Calculated density, formation energy and volume per atom for crystals that contain tin

The table gives calculated density, formation energy and volume per atom for 12 crystals that contain tin. The calculations were done in VASP at the rev-vdW-DF2 level. Unlike the other columns, the mean atomic mass is taken from the formula and not from the calculations.

| crystal | density (g/cm³) | formation energy (eV/atom) | volume per atom (Å³) | mean atomic mass (u) |
|---|---|---|---|---|
| HgSnTeSe (Pmn2_1) | 7.407 | -0.18 | 29.47 | 131.47 |
| TiTaSn2O6 (Pmm2) | 7.198 | -2.36 | 12.97 | 56.22 |
| ZnSn3O4 (R3m) | 5.931 | -1.28 | 16.99 | 60.69 |
| V3SnSe8 (P-3m1) | 5.760 | -0.53 | 21.70 | 75.28 |
| CuSn2O3 (P4/nmm) | 5.741 | -1.15 | 16.82 | 58.16 |
| CaSn3O4 (Cm) | 5.569 | -1.74 | 17.15 | 57.53 |
| Sn8SeS7 (Fmm2) | 5.297 | -0.57 | 24.55 | 78.32 |
| Nb2Sn2Se3S5 (Cm) | 4.846 | -0.69 | 23.43 | 68.37 |
| CaZnSnO3 (P4mm) | 4.827 | -1.81 | 15.61 | 45.36 |
| NbSnS4 (P-6m2) | 4.556 | -0.69 | 20.65 | 56.64 |
| SnPbCl4 (R-3m) | 4.311 | -1.19 | 30.03 | 77.95 |
| SnCl2 (CdI2 type) | 3.537 | -1.12 | 29.67 | 63.20 |

Looking at the volume per atom, the two ends are SnPbCl4 (30.03 Å³) and TiTaSn2O6 (12.97 Å³). Most of the time, the crystals whose volume per atom is larger are also the ones whose mean atomic mass is higher.

This does not hold for NbSnS4 and ZnSn3O4, though: the volume per atom of NbSnS4 is larger (20.65 Å³ compared with 16.99 Å³), yet its mean atomic mass is lower than that of ZnSn3O4 (56.64 u compared with 60.69 u). HgSnTeSe and SnCl2 have nearly the same volume per atom (29.47 Å³ and 29.67 Å³), but their mean atomic masses are clearly different (131.47 u and 63.20 u).